We start from a table of 7 crystals of space group P-3m1. For each one it gives the formation energy and mean nearest-neighbour distance, as calculated with MACE-MPA-0 in MACE.

```
crystal,formation energy (eV/atom),mean nearest-neighbour distance (Å)
Sc2BN3,-0.817,2.101
Ni2Cu,0.024,2.492
ZrHf2CN2,-1.557,2.288
Ta3CN2,-0.775,2.235
LaYAu2O4,-2.332,2.115
Ni2RuSi6,-0.357,2.372
SrCd2Bi2,-0.390,3.088
```

If we order the crystals by mean nearest-neighbour distance, the formation energy mostly increases along the list as well. A case that runs against it is ZrHf2CN2, whose mean nearest-neighbour distance of 2.288 Å exceeds the 2.101 Å of Sc2BN3, while its formation energy of -1.557 eV/atom is lower than the value for Sc2BN3, -0.817 eV/atom. Compare Sc2BN3 with LaYAu2O4. Their mean nearest-neighbour distances are almost equal, 2.101 Å and 2.115 Å, while their formation energies differ clearly: -0.817 eV/atom against -2.332 eV/atom.